Calculated density and volume per atom of crystals that contain oxygen

The table lists the density and volume per atom of 11 crystals that contain oxygen, calculated with SevenNet-l3i5 in SevenNet 0.13.0. The mean atomic mass is taken from the formulas. It is not an output of the calculations.

```
crystal            density (g/cm³)  mean atomic mass (u)  volume per atom (Å³)
BaZrPb2O7 (Imma)             7.560                 68.63                15.075
CsW3O9 (P6/mmm)              7.178                 63.72                14.741
SrRuO3 (P6_3/mmc)            6.110                 47.34                12.865
BaO (NiAs type)              5.915                 76.66                21.523
SrTi2PbO6 (P-6m2)            5.772                 48.65                13.998
Sr2PrSbO6 (Fm-3m)            5.570                 53.39                15.917
Li2CdGeO4 (C2/m)             5.062                 32.86                10.781
SrTi2SnO6 (P4mm)             4.856                 39.81                13.612
NaCuO (P4/mmm)               3.919                 34.18                14.480
Na4I2O (I4/mmm)              3.366                 51.68                25.499
NaHO (R3m)                   2.093                 13.33                10.576
```

Of all entries, Na4I2O has the largest volume per atom, at 25.499 Å³, and NaHO the smallest volume per atom, at 10.576 Å³. In most cases, the higher the mean atomic mass, the larger the volume per atom. Exceptions exist. One is BaZrPb2O7, whose mean atomic mass of 68.63 u is higher than the 51.68 u of Na4I2O, while its volume per atom of 15.075 Å³ is smaller than the 25.499 Å³ of Na4I2O.